The table lists the calculated minimum optical phonon frequency, longitudinal speed of sound and lattice parameter a of 9 crystals with the Heusler structure that contain tin, obtained with PET-OMAD-S in UPET 0.3.1.

```
crystal	min. optical phonon at Γ (cm⁻¹)	longitudinal speed of sound (km/s)	a (Å)
YPd2Sn	70	4.031	6.69
LuPd2Sn	75	3.739	6.62
LuNi2Sn	97	4.119	6.32
ZrNi2Sn	106	4.847	6.23
ScNi2Sn	109	5.098	6.17
HfNi2Sn	116	4.408	6.20
YCu2Sn	118	4.152	6.54
MgNi2Sn	120	4.931	6.09
LuRu2Sn	148	4.646	6.46
```

The crystals with a larger lattice parameter a mostly have a lower longitudinal speed of sound. Against this tendency, YPd2Sn has a larger lattice parameter a than LuPd2Sn (6.69 Å and 6.62 Å) and still a higher longitudinal speed of sound (4.031 km/s and 3.739 km/s). Among these crystals, ScNi2Sn has the highest longitudinal speed of sound, at 5.098 km/s, and LuPd2Sn the lowest longitudinal speed of sound, at 3.739 km/s. The 5 crystals that contain nickel have a mean longitudinal speed of sound of 4.681 km/s, the others one of 4.142 km/s.